Calculated Fermi velocity, density of states near the Fermi level and maximum zone-centre phonon frequency without LO shift of crystals that contain antimony

This table contains the Fermi velocity, density of states near the Fermi level and maximum zone-centre phonon frequency without LO shift of 7 crystals that contain antimony. All values were obtained from calculations with r2SCAN in the unnamed plane-wave code.

| crystal | structure | mean Fermi velocity (×10⁵ m/s) | DOS within 0.2 eV of the Fermi level (states/eV per atom) | max. phonon at Γ, no LO shift (cm⁻¹) |
|---|---|---|---|---|
| Li2MgSb | P4/mmm | 8.7 | 0.181 | 355.6 |
| BSbP2 | P3m1 | 3.7 | 0.200 | 641.1 |
| InAu2Sb | P-6m2 | 9.7 | 0.324 | 156.5 |
| CuPd2Sb | P3m1 | 5.4 | 0.391 | 220.7 |
| AgSb | WC type | 11.6 | 0.398 | 117.3 |
| AlSb | R-3m | 14.0 | 0.501 | 169.9 |
| FeNiSb | half-Heusler | 2.4 | 1.181 | 235.6 |

On the whole, the maximum zone-centre phonon frequency without LO shift is lower where the Fermi velocity is higher. Li2MgSb departs from this tendency: its Fermi velocity is higher than that of CuPd2Sb (8.7 ×10⁵ m/s against 5.4 ×10⁵ m/s), yet its maximum zone-centre phonon frequency without LO shift is higher (355.6 cm⁻¹ against 220.7 cm⁻¹). Of the crystals in the table, BSbP2 has the highest maximum zone-centre phonon frequency without LO shift (641.1 cm⁻¹) and AgSb the lowest (117.3 cm⁻¹).